Computed effective electron mass and minimum direct gap for crystals of three elements

The following table gives calculated values of effective electron mass and minimum direct gap for 10 crystals of three elements. The calculations were carried out in SIESTA at the PBEsol+D3 level. The geometries entering the calculations had been obtained earlier by relaxation with r2SCAN. The column giving the mean atomic mass is determined by the formula of each crystal rather than by the calculations.

\begin{tabular}{lrrrr}
\hline
crystal & structure & mean atomic mass (u) & electron mass (mₑ) & minimum direct gap (eV) \\
\hline
Si3GeO8 & C2 & 23.7 & 0.684 & 4.857 \\
SiCO4 & I4\_1md & 17.3 & 0.513 & 4.845 \\
MgSnO2 & Pmmn & 43.8 & 0.503 & 1.814 \\
Al2SiO5 & P-1 & 20.3 & 0.406 & 5.746 \\
SrPbO3 & P6\_3mc & 68.6 & 0.388 & 1.308 \\
Al2CdS4 & I-4 & 42.1 & 0.264 & 2.897 \\
MgZnO2 & Cm & 30.4 & 0.259 & 1.905 \\
Zn2SeS & R3m & 60.4 & 0.132 & 1.579 \\
Ga2AsP & Pmn2\_1 & 61.3 & 0.072 & 1.076 \\
Cd5Te4Se & I-4m2 & 115.1 & 0.051 & 0.569 \\
\hline
\end{tabular}

The minimum direct gap and the effective electron mass broadly rise together: crystals whose minimum direct gap is larger usually also have a larger effective electron mass. One pair that departs from this trend is Al2SiO5 and SiCO4. Although the minimum direct gap of Al2SiO5 is larger (5.746 eV compared with 4.845 eV), its effective electron mass of 0.406 mₑ is smaller than the 0.513 mₑ found for SiCO4. Another exception is found when Al2CdS4 is compared with MgSnO2. With 2.897 eV against 1.814 eV, Al2CdS4 has the larger minimum direct gap of the two, yet its effective electron mass is smaller, namely 0.264 mₑ as opposed to 0.503 mₑ for MgSnO2.